Using MACE-MPA-0+D3(BJ) in MACE, the outward shift of the neighbours, maximum shift of a host atom and defect formation energy were calculated for 8 point defects in crystals that contain germanium, and these values make up the table below.

\begin{tabular}{lrrrrr}
\hline
crystal & crystal structure & defect & mean outward shift of neighbours (Å) & max. shift of a host atom (Å) & defect formation energy (eV) \\
\hline
SiGeSn2O8 & I-4 & Si-on-Sn antisite (4-fold site), cell of 24 atoms & -0.27 & 0.4 & -0.765 \\
BaSrZrGeO6 & F-43m & Sr-on-Ba antisite, cell of 40 atoms & -0.04 & 0.0 & -0.366 \\
Mg2SiGeO6 & R3 & Mg-on-Ge antisite, cell of 40 atoms & 0.10 & 0.1 & 1.471 \\
Mg2SiGeN4 & Pc & Ge-on-Si antisite, cell of 32 atoms & 0.10 & 0.1 & 2.577 \\
CdGeH2O4 & Pm & Cd vacancy, cell of 31 atoms & -0.11 & 0.5 & 3.939 \\
GeSnO4 & Pmn2\_1 & O vacancy (next to 3 Ge), cell of 23 atoms & 0.03 & 0.1 & 4.559 \\
Zn2GeSnO6 & R3 & Ge vacancy, cell of 39 atoms & 0.15 & 0.3 & 9.768 \\
Ti3GeO8 & P2/m & Ti vacancy (site 2 of 2), cell of 47 atoms & 0.12 & 0.2 & 13.735 \\
\hline
\end{tabular}

The defect formation energy and the outward shift of the neighbours appear to be linked, since a higher defect formation energy generally comes with a larger outward shift of the neighbours in this set. An example that breaks the trend is the Cd vacancy in CdGeH2O4, whose defect formation energy of 3.939 eV is higher than the 1.471 eV of the Mg-on-Ge antisite in Mg2SiGeO6, but whose outward shift of the neighbours of -0.11 Å is smaller than the 0.10 Å of the Mg-on-Ge antisite in Mg2SiGeO6. The outward shift of the neighbours ranges from -0.27 Å for the Si-on-Sn antisite in SiGeSn2O8, which has the smallest outward shift of the neighbours, up to 0.15 Å for the Ge vacancy in Zn2GeSnO6, which has the largest outward shift of the neighbours. It is assumed that the defects are neutral, and the energies correspond to exchanging atoms with the pure elements.